# Crystals of space group P3m1 that contain platinum: densities of states near the Fermi level

Listed below are 19 crystals of space group P3m1 that contain platinum together with their densities of states near the Fermi level. These values were obtained from calculations with r2SCAN performed in VASP 6.6.1. These calculations were performed on structures relaxed in advance with PBEsol. The mean atomic mass required no calculation of the crystal and was obtained from the formula alone.

| crystal | DOS within 0.2 eV of the Fermi level (states/eV per atom) | mean atomic mass (u) |
|---|---|---|
| CuPtIr | 1.24 | 150 |
| PtRhRu2 | 1.17 | 125 |
| CoNiPt | 0.96 | 104 |
| CoNiPt2 | 0.96 | 127 |
| FeCoPt | 0.90 | 103 |
| CoPdPt | 0.88 | 120 |
| Co3PdPt2 | 0.83 | 112 |
| Fe2Co5Pt3 | 0.81 | 99 |
| Fe2PdPt | 0.79 | 103 |
| Co5Ni2Pt3 | 0.74 | 100 |
| CoNi3PtGe | 0.71 | 84 |
| Al5NiCuPt2 | 0.48 | 72 |
| MnFeNiPt | 0.48 | 91 |
| NiPtGe3 | 0.46 | 94 |
| AlCuPt | 0.42 | 95 |
| Al3CoPt4 | 0.40 | 115 |
| NiPd2PtSi2 | 0.33 | 87 |
| Al6CoPt3 | 0.30 | 81 |
| Al3NiPt | 0.19 | 67 |

The density of states near the Fermi level ranged from 0.19 states/eV per atom for Al3NiPt to 1.24 states/eV per atom for CuPtIr. A tendency was apparent for the mean atomic mass to be higher in crystals whose density of states near the Fermi level was higher.

An exception to this tendency was Fe2Co5Pt3: its density of states near the Fermi level was higher than that of Al3CoPt4 (0.81 states/eV per atom against 0.40 states/eV per atom), yet its mean atomic mass was lower (99 u against 115 u). Another exception involved CoNi3PtGe and AlCuPt. Although CoNi3PtGe had the higher density of states near the Fermi level, at 0.71 states/eV per atom against 0.42 states/eV per atom for AlCuPt, its mean atomic mass of 84 u was lower than the 95 u found for AlCuPt. Averaged over the 5 crystals that contain aluminium, the density of states near the Fermi level was 0.36 states/eV per atom, compared with 0.80 states/eV per atom for the remaining crystals.